Minimum direct gap and volume per atom across a set of crystals with the antifluorite structure

In this section we turn to 6 crystals with the antifluorite structure, whose minimum direct gap and volume per atom were calculated with optB88-vdW using VASP 6.6.1 and are set out in the table below. Unlike the other columns, the mean atomic mass requires no calculation of this kind, since it is fixed by the formula alone.

\begin{tabular}{lrrr}
\hline
crystal & minimum direct gap (eV) & mean atomic mass (u) & volume per atom (Å³) \\
\hline
Li2O & 5.448 & 10 & 8.2 \\
Li2S & 4.314 & 15 & 15.5 \\
Li2Se & 3.439 & 31 & 18.1 \\
Li2Te & 3.219 & 47 & 23.0 \\
Na2O & 2.096 & 21 & 14.1 \\
Mg2Si & 1.954 & 26 & 21.2 \\
\hline
\end{tabular}

The volumes per atom range from 8.2 Å³ for Li2O up to 23.0 Å³ for Li2Te. The volume per atom broadly follows the mean atomic mass, so that crystals whose mean atomic mass is higher tend to have a volume per atom that is larger too. Compare Li2Se and Mg2Si. Although the mean atomic mass of Li2Se is higher (31 u against 26 u), its volume per atom (18.1 Å³) is smaller than the 21.2 Å³ of Mg2Si. Where a single element is replaced by the next one down its group, the volume per atom rises each time, as the series Li2O 8.2 Å³, Li2S 15.5 Å³, Li2Se 18.1 Å³, Li2Te 23.0 Å³ shows.